### Density of states near the Fermi level and Fermi velocity for a set of crystals of the WC type that contain carbon

Listed below are the calculated density of states near the Fermi level and Fermi velocity of 6 crystals of the WC type that contain carbon. The calculations were done with LDA in Quantum ESPRESSO 7.5. The column with the mean atomic mass contains no calculated values. These follow from the formula of each crystal.

```
crystal  DOS within 0.2 eV of the Fermi level (states/eV per atom)  mean Fermi velocity (×10⁵ m/s)  mean atomic mass (u)
PbC                                                           0.55                           7.636                 109.6
TaC                                                           0.78                           3.859                  96.5
MoC                                                           0.21                           5.755                  54.0
NbC                                                           0.79                           3.750                  52.5
VC                                                            1.10                           2.523                  31.5
SiC                                                           0.28                          10.729                  20.0
```

At the two ends of the range in Fermi velocity are SiC, with 10.729 ×10⁵ m/s, and VC, with 2.523 ×10⁵ m/s. Looking down the table, one sees that the Fermi velocity mostly runs opposite to the density of states near the Fermi level: crystals with a higher density of states near the Fermi level usually have a lower Fermi velocity. PbC is an exception to this trend: its density of states near the Fermi level is higher than that of MoC (0.55 states/eV per atom against 0.21 states/eV per atom), yet its Fermi velocity is higher (7.636 ×10⁵ m/s against 5.755 ×10⁵ m/s).